**Table of films with (11-20) faces with their computed minimum direct gap, electron affinity and ionisation energy**

For 17 films with (11-20) faces we calculated the minimum direct gap, electron affinity and ionisation energy with LDA in Quantum ESPRESSO 7.5, and the table collects the results. We took the structures as relaxed with PBE and did not relax them again.

| crystal | crystal structure | film | minimum direct gap (eV) | electron affinity (eV) | ionisation energy (eV) |
|---|---|---|---|---|---|
| Cs2IF(11-20) | R-3m | 9.6 Å | 3.251 | 2.12 | 5.4 |
| Al4SbAsP2(11-20) | R3m | 10.1 Å | 0.827 | 4.76 | 5.2 |
| Cs2O(11-20) | R-3m | 6.4 Å | 0.607 | 1.97 | 2.6 |
| MgBeO2(11-20) | P3m1 | 4.5 Å | 3.292 | 2.52 | 5.8 |
| InAlSb2(11-20) | R3m | 11.4 Å | 0.623 | 4.32 | 4.9 |
| Li4SeS(11-20) | R-3m | 10.4 Å | 2.984 | 2.50 | 5.5 |
| Al5SbAs3P(11-20) | R3m | 8.2 Å | 1.236 | 4.45 | 5.4 |
| Cd2AsCl(11-20) | P3m1 | 9.0 Å | 0.657 | 4.74 | 5.4 |
| InBP2(11-20) | R3m | 7.4 Å | 0.689 | 4.67 | 5.2 |
| BN(11-20) | wurtzite | 5.1 Å | 3.783 | 3.09 | 6.9 |
| MgAl2N2(11-20) | R-3m | 9.1 Å | 1.034 | 3.44 | 4.3 |
| In2PN(11-20) | P3m1 | 3.9 Å | 1.533 | 4.16 | 5.6 |
| GeTe(11-20) | R3m | 16.9 Å | 0.714 | 4.41 | 5.0 |
| AlInAsP(11-20) | P3m1 | 10.3 Å | 1.148 | 4.29 | 5.3 |
| Pb2TeSe(11-20) | R-3m | 9.0 Å | 0.977 | 4.10 | 5.1 |
| GaAlN2(11-20) | P3m1 | 9.5 Å | 2.212 | 3.92 | 6.1 |
| BaSrF4(11-20) | R-3m | 8.6 Å | 5.587 | 1.24 | 6.8 |

The ionisation energy and the minimum direct gap mostly go up together here. Where the ionisation energy is higher, the minimum direct gap is usually larger too. One pair that breaks the pattern is Cd2AsCl(11-20) and MgAl2N2(11-20). The ionisation energy of Cd2AsCl(11-20) is 5.4 eV and that of MgAl2N2(11-20) is 4.3 eV, yet the minimum direct gap of Cd2AsCl(11-20), 0.657 eV, is smaller than the 1.034 eV of MgAl2N2(11-20). Cs2IF(11-20) and AlInAsP(11-20) have nearly the same ionisation energy, 5.4 eV and 5.3 eV, but their minimum direct gap differs clearly: 3.251 eV against 1.148 eV.